The following table presents calculated values of the longitudinal speed of sound and formation energy for 12 crystals that contain silicon. The calculations were performed in SevenNet with SevenNet-0. The mean atomic mass listed in the table is not a result of the calculations but follows directly from the chemical formula.

| crystal | structure | mean atomic mass (u) | longitudinal speed of sound (km/s) | formation energy (eV/atom) |
|---|---|---|---|---|
| SiO2 | P3_121 | 20.03 | 6.094 | −2.8378 |
| MgSiO3 | Ibam | 20.08 | 8.309 | −2.8127 |
| TiSiO4 | I4_1md | 23.32 | 10.079 | −2.7790 |
| ZrSiGeSnO8 | Pmmm | 36.55 | 7.796 | −2.1639 |
| Zn4SiSnO8 | C2/m | 38.31 | 6.364 | −1.7088 |
| HfZn4SiO8 | I-4 | 42.58 | 5.253 | −2.1002 |
| Co2PtSi6 | P-3m1 | 53.50 | 5.468 | −0.4753 |
| Si2Sn2C | R3m | 61.12 | 3.982 | 0.6262 |
| CoRuSiGe | Pmn2_1 | 65.18 | 5.237 | −0.4180 |
| Ta2V2Si4As3P | I4mm | 69.32 | 5.059 | −0.4619 |
| TaWMoSi6 | Cm | 69.92 | 5.870 | −0.4603 |
| LiCoIrSi | P3m1 | 71.54 | 5.109 | −0.5331 |

Among these crystals, the longitudinal speed of sound is highest for TiSiO4 (10.079 km/s) and lowest for Si2Sn2C (3.982 km/s). As a general tendency, rather than a rule, the crystals with a higher formation energy are those with a lower longitudinal speed of sound. TaWMoSi6 departs from this tendency: its formation energy is higher than that of LiCoIrSi (−0.4603 eV/atom against −0.5331 eV/atom), yet its longitudinal speed of sound is higher (5.870 km/s against 5.109 km/s). A further exception is found for TiSiO4 and SiO2. Although TiSiO4 has the higher formation energy (−2.7790 eV/atom against −2.8378 eV/atom), its longitudinal speed of sound of 10.079 km/s is higher than that of SiO2, which is 6.094 km/s. Averaged over the 6 crystals that contain oxygen, the longitudinal speed of sound is 7.316 km/s. For the others, the mean is 5.121 km/s. Calculations of this kind do not establish whether all of these crystals can be synthesised, and some of them exist only on paper.